# Data for crystals of space group R-3m: density, volume per atom and Young's modulus

In the table below, 7 crystals of space group R-3m are listed together with their density, volume per atom and Young's modulus, which were calculated with PET-OMat-S using UPET 0.3.1.

| crystal | density (g/cm³) | volume per atom (Å³) | Young's modulus (GPa) |
|---|---|---|---|
| Hf2Ti2CrC5 | 8.68 | 10.81 | 373.24 |
| Hf2Ta3C5 | 13.62 | 11.70 | 456.76 |
| Zr3TaN4 | 9.02 | 11.75 | 313.83 |
| Zr2Hf2TiN5 | 9.51 | 11.48 | 357.33 |
| Co3RuSi8 | 5.18 | 13.42 | 160.53 |
| FeCo2Pt4 | 16.11 | 14.05 | 229.30 |
| In2FeCu4Mo | 8.92 | 14.79 | 78.88 |

- Of the crystals listed, Hf2Ta3C5 has the highest Young's modulus, at 456.76 GPa, and In2FeCu4Mo the lowest, at 78.88 GPa.
- A higher Young's modulus tends to go with a smaller volume per atom in this table.
- An exception is found in Hf2Ta3C5 and Hf2Ti2CrC5: Hf2Ta3C5 has the higher Young's modulus of the two (456.76 GPa against 373.24 GPa), yet its volume per atom is larger than that of Hf2Ti2CrC5 (11.70 Å³ against 10.81 Å³).